The table lists the mean nearest-neighbour distance, density and minimum direct gap of 9 crystals that contain potassium. All values were calculated with r2SCAN in VASP.

```
crystal    structure  mean nearest-neighbour distance (Å)  density (g/cm³)  minimum direct gap (eV)
K2CO3       P6_3/mcm                               1.7814            2.565                     5.00
KAlMo2O8       P-3m1                               1.8579            3.425                     4.31
K3NaCr2O8      P-3m1                               1.9231            2.813                     3.10
KHf2AsO6        Amm2                               2.0427            6.848                     4.18
K2HBrO        P2_1/m                               2.0527            2.542                     4.28
KScS2           R-3m                               2.7487            2.668                     2.87
KLiMgTe2       I-4m2                               3.0116            3.484                     3.02
KSnI2Br         Amm2                               3.0450            3.528                     0.73
KSn2I5        I4/mcm                               3.1075            4.712                     1.87
```

- As a rule, a larger minimum direct gap goes with a smaller mean nearest-neighbour distance in this table.
- K2HBrO and K3NaCr2O8 go against this tendency. The minimum direct gap of K2HBrO is larger, at 4.28 eV against 3.10 eV. Yet its mean nearest-neighbour distance is larger, at 2.0527 Å against 1.9231 Å.
- No crystal in the table has a mean nearest-neighbour distance above that of KSn2I5, which is 3.1075 Å. None has a mean nearest-neighbour distance below that of K2CO3, which is 1.7814 Å.